# Data memo: band gaps of crystals of space group F-43m

The table lists the band gaps of 14 crystals of space group F-43m, calculated with MS2 in GPAW. Structural relaxation was done separately, with PBEsol, prior to these calculations. The mean atomic mass is given for reference. It comes from the formula, not from the calculations.

| crystal | band gap (eV) | mean atomic mass (u) |
|---|---|---|
| LaCeRu4 | 0.0 | 113.9 |
| Li2ZnGe | 0.0 | 38.0 |
| SrScIr4 | 0.0 | 150.2 |
| Li2AgGe | 0.0 | 48.6 |
| Zn4GaRe | 0.0 | 86.2 |
| CsKInAgCl6 | 1.2 | 60.7 |
| CsLiMoSe4 | 1.3 | 78.8 |
| ZnTeO4 | 2.1 | 42.8 |
| KLiTaNbO6 | 2.2 | 41.6 |
| SnSiO4 | 3.4 | 35.1 |
| CsLiMoO4 | 4.7 | 42.8 |
| MgZnAl4O8 | 4.7 | 23.3 |
| ZnSO4 | 4.9 | 26.9 |
| ZrSiO4 | 5.2 | 30.6 |

Averaged over the 7 crystals that contain oxygen, the band gap is 3.9 eV. Over the remaining crystals it is 0.4 eV. The mean atomic mass and the band gap tend to move in opposite directions. Where the mean atomic mass is higher, the band gap is mostly smaller. CsLiMoSe4 departs from the tendency relative to Li2ZnGe: a higher mean atomic mass (78.8 u against 38.0 u) with a larger band gap (1.3 eV against 0.0 eV).